**Density and mean nearest-neighbour distance calculated for crystals that contain oxygen**

Using UPET, we computed the density and mean nearest-neighbour distance of 19 crystals that contain oxygen at the PET-OMAD-S level. The results are listed in the table. The mean atomic mass listed in the table is not a calculated quantity but follows directly from the chemical formula.

| crystal | mean atomic mass (u) | density (g/cm³) | mean nearest-neighbour distance (Å) |
|---|---|---|---|
| SrTaO3 (cubic perovskite) | 63 | 8.106 | 2.1752 |
| ZrHf2O6 (P-3m1) | 60 | 9.424 | 2.1751 |
| Re3MoO12 (P4/mmm) | 53 | 6.619 | 1.8676 |
| InCuO2 (I-42d) | 53 | 6.422 | 2.0598 |
| Ba2SiO4 (Pnma) | 52 | 5.536 | 1.9299 |
| HfNb3O8 (R-3m) | 49 | 7.936 | 2.1387 |
| KYSn2O6 (P4/mmm) | 46 | 5.890 | 2.1670 |
| KCaNbWO6 (F-43m) | 45 | 6.060 | 2.1276 |
| LiTi2BiO6 (P4/mmm) | 41 | 5.948 | 2.0664 |
| V2Cd2O7 (C2/m) | 40 | 4.737 | 1.8019 |
| KNaNbSbO6 (F-43m) | 37 | 4.980 | 2.1416 |
| MgZn3O4 (R3m) | 36 | 4.991 | 1.9705 |
| Mg2Zn3O5 (C2/m) | 32 | 5.631 | 2.1058 |
| MoSiO4 (Cmmm) | 31 | 5.590 | 1.8170 |
| VGaO4 (I-4m2) | 31 | 4.685 | 1.8736 |
| LiCdPO4 (Pnma) | 31 | 4.393 | 1.7280 |
| ZrTi3O8 (Pm) | 30 | 2.868 | 1.8553 |
| Mg3ZnO4 (P4/mmm) | 25 | 4.434 | 2.1044 |
| SiO2 (C2/c) | 20 | 2.190 | 1.6157 |

For the majority of entries, a crystal whose mean nearest-neighbour distance is larger than that of another also has a higher density. For KNaNbSbO6 and Re3MoO12 the trend is reversed: KNaNbSbO6 has the larger mean nearest-neighbour distance of the two (2.1416 Å against 1.8676 Å), while its density is lower (4.980 g/cm³ against 6.619 g/cm³). The mean nearest-neighbour distance of Re3MoO12 (1.8676 Å) is close to that of ZrTi3O8 (1.8553 Å), while the density of Re3MoO12 (6.619 g/cm³) departs clearly from that of ZrTi3O8 (2.868 g/cm³).